## Calculated change in volume per atom and substitution energy of point defects in crystals that contain arsenic

The change in volume per atom and substitution energy of 8 point defects in crystals that contain arsenic were computed with PBEsol. VASP 6.6.1 was used for all runs, and the table shows the results.

| crystal | crystal structure | defect | change in volume (%) | substitution energy (eV) |
|---|---|---|---|---|
| B4AsN3 | Pmm2 | Zn-doped, cell of 32 atoms | 3.67 | 1.970 |
| Al2GaAsP2 | P3m1 | Pb-doped, cell of 24 atoms | 2.80 | 2.365 |
| Cu3AsS4 | P-43m | Sn-doped, cell of 32 atoms | 1.32 | −1.118 |
| Al2SbAs | P3m1 | Sn-doped, cell of 36 atoms | 1.29 | 1.556 |
| In3AsPN | P3m1 | S-doped, cell of 24 atoms | 0.37 | −0.777 |
| AlGa3Sb2As2 | P-4m2 | Zn-doped, cell of 32 atoms | −0.61 | 0.346 |
| GaIn2As3 | I-4m2 | P-doped, cell of 30 atoms | −0.78 | −0.024 |
| In2AsP | P-4m2 | C-doped, cell of 24 atoms | −3.64 | 3.329 |

Of all crystals in the table, Zn-doped B4AsN3 has the largest change in volume per atom and C-doped In2AsP the smallest. The change in volume per atom does not follow the substitution energy in any clear way here. The 3 crystals that contain indium have a mean change in volume per atom of −1.35 %. The others have a mean of 1.69 %. The defect energies are for neutral defects. Atoms are exchanged with the pure elements.